### Maximum zone-centre phonon frequency without LO shift, band gap and volume per atom for crystals of three elements: calculated values

For 18 crystals of three elements, we calculated maximum zone-centre phonon frequency without LO shift, band gap and volume per atom with optB88-vdW as implemented in VASP, and the results are collected below.

| crystal | structure | max. phonon at Γ, no LO shift (cm⁻¹) | band gap (eV) | volume per atom (Å³) |
|---|---|---|---|---|
| LaAgO2 | R-3m | 562.20 | 2.9 | 19.517 |
| NaLuSe2 | R-3m | 185.26 | 1.9 | 24.628 |
| AuPd2Sn | P4/mmm | 160.85 | 0.0 | 17.307 |
| WSiGe | I4mm | 352.93 | 0.0 | 14.768 |
| Mg2AuAs | Heusler | 211.37 | 0.0 | 18.875 |
| LiRh2As | Heusler | 415.30 | 0.0 | 13.140 |
| Ba2SnO4 | I4/mmm | 590.01 | 2.6 | 16.667 |
| GaBP2 | P-4m2 | 657.90 | 0.5 | 15.935 |
| TiPtSi | half-Heusler | 280.67 | 0.9 | 17.125 |
| Ba2AuAs | Heusler | 105.33 | 0.6 | 31.537 |
| KAuBr2 | P-3m1 | 148.40 | 0.9 | 29.309 |
| Ca2AuAs | Heusler | 189.93 | 0.3 | 23.483 |
| SrTiO3 | cubic perovskite | 529.85 | 1.8 | 12.095 |
| GeCO4 | I-4 | 951.40 | 4.1 | 11.134 |
| RbCdSb | P4/nmm | 135.11 | 0.0 | 34.355 |
| Sr2AuAs | Heusler | 125.74 | 0.5 | 27.518 |
| B4PN3 | P-43m | 1160.03 | 2.0 | 7.402 |
| Sr2ZnN2 | I4/mmm | 639.43 | 0.8 | 19.072 |

At one end of the maximum zone-centre phonon frequency without LO shift range we find B4PN3 with 1160.03 cm⁻¹, and at the other end Ba2AuAs with 105.33 cm⁻¹. For most of these crystals, a higher maximum zone-centre phonon frequency without LO shift goes along with a smaller volume per atom. The tendency does not hold for Sr2ZnN2 compared with WSiGe. Although the maximum zone-centre phonon frequency without LO shift of Sr2ZnN2 is higher, at 639.43 cm⁻¹ against 352.93 cm⁻¹, its volume per atom of 19.072 Å³ is larger than the 14.768 Å³ of WSiGe. Here the maximum zone-centre phonon frequency without LO shift decreases step by step as one element moves down its group: Mg2AuAs 211.37 cm⁻¹, Ca2AuAs 189.93 cm⁻¹, Sr2AuAs 125.74 cm⁻¹, Ba2AuAs 105.33 cm⁻¹. Averaged over the 6 crystals that contain gold, the maximum zone-centre phonon frequency without LO shift is 156.94 cm⁻¹, compared with 538.34 cm⁻¹ for the rest.